### Computed distance to the site's neighbours and substitution energy of point defects in crystals that contain vanadium

The table lists the distance to the site's neighbours and substitution energy of 15 point defects in crystals that contain vanadium. All values were calculated with SevenNet-0 in SevenNet.

```
crystal    crystal structure                      defect  mean distance to neighbours (Å)  substitution energy (eV)
ZrV2             cubic Laves  Hf-doped, cell of 24 atoms                           3.0707                      -0.1
V3Co                   Pm-3n  Mn-doped, cell of 32 atoms                           2.6636                      -0.1
TaNbVN3                 P3m1  Na-doped, cell of 24 atoms                           2.2772                       1.5
VW2Si3Ge3                 Cm  As-doped, cell of 27 atoms                           2.7227                       0.7
VB2                   P6/mmm  Ti-doped, cell of 24 atoms                           2.3354                      -1.0
V6FeNi                  Pm-3  Mn-doped, cell of 32 atoms                           2.5974                       0.0
VWN2                    Imm2  Nb-doped, cell of 32 atoms                           2.2105                       0.6
ZrVC2                   R-3m  Ta-doped, cell of 28 atoms                           2.1962                      -0.5
TiVC2                 P4/mmm  Sc-doped, cell of 32 atoms                           2.2039                       1.5
V                        bcc  Zr-doped, cell of 32 atoms                           2.7423                       1.4
V2CN                  P4/mmm   W-doped, cell of 32 atoms                           2.1115                       1.1
HfVSi                 P4/nmm  Ge-doped, cell of 24 atoms                           2.6820                       0.2
VCoNiSi3                 R3m  Ta-doped, cell of 24 atoms                           2.4564                      -0.2
TaV2             cubic Laves   W-doped, cell of 24 atoms                           2.9526                      -0.2
VZn2BAs4                 I-4  Si-doped, cell of 32 atoms                           2.3881                      -0.6
```

Averaged over the 3 crystals that contain nitrogen, the substitution energy was 1.1 eV. For the remaining crystals the mean was 0.1 eV. The table showed no evident trend linking the substitution energy to the distance to the site's neighbours.